The table lists band gaps for 8 crystals of space group Imm2 that contain phosphorus, calculated with G0W0@PBE in VASP 6.6.1. The crystal structures had been relaxed with r2SCAN before these calculations. The mean atomic mass follows directly from the formula and is not a calculated value.

```
crystal	band gap (eV)	mean atomic mass (u)
Ga3Sb2P	0.8	81
AlIn2As2P	1.2	73
Ga3SbAsP	1.0	73
Ga2InAs2P	1.2	73
GaIn2P3	1.5	65
Al3SbAsP	1.7	51
Al2GaAsP2	2.0	43
B3As2P	1.8	36
```

Where the band gap is larger, the mean atomic mass is lower in most cases. The comparison between Al2GaAsP2 and B3As2P breaks the pattern. The band gap is 2.0 eV for Al2GaAsP2 and 1.8 eV for B3As2P, but the mean atomic mass of Al2GaAsP2, 43 u, is higher than the 36 u found for B3As2P. Of the entries, 3 contain antimony. Their band gap averages 1.2 eV, that of the others 1.5 eV.